Here we have 10 crystals that contain gold, and for each of them the formation energy and mean nearest-neighbour distance as calculated with r2SCAN. The calculations were run in the unnamed plane-wave code.

```
crystal	structure	formation energy (eV/atom)	mean nearest-neighbour distance (Å)
AuSn	P4/mmm	0.09	3.05
InAu6Sn	P-6m2	-0.06	2.88
AgAu2Pt	P-6m2	-0.01	2.84
InAu	Cm	-0.11	2.81
CoAuSn8	C222	0.05	2.70
Cu2AuPdSn2	I4mm	-0.15	2.67
Ni2AuSn	P4_2/mmc	0.00	2.64
AlGaAu	R-3m	-0.35	2.61
In2CuAuS4	I-4	-0.53	2.38
AgAuRe2O8	I-4	-1.26	1.86
```

As a rule, though not a strict one, the crystals with a higher formation energy are also those with a larger mean nearest-neighbour distance. One exception is CoAuSn8 compared with InAu6Sn. Although the formation energy of CoAuSn8 is higher, at 0.05 eV/atom against -0.06 eV/atom, its mean nearest-neighbour distance of 2.70 Å is smaller than the 2.88 Å of InAu6Sn. Another case runs against the tendency. Ni2AuSn has a higher formation energy than InAu, 0.00 eV/atom compared with -0.11 eV/atom, but its mean nearest-neighbour distance of 2.64 Å is smaller than the 2.81 Å found for InAu. No crystal in the table exceeds AuSn in mean nearest-neighbour distance, which reaches 3.05 Å there, and none falls below AgAuRe2O8, at 1.86 Å.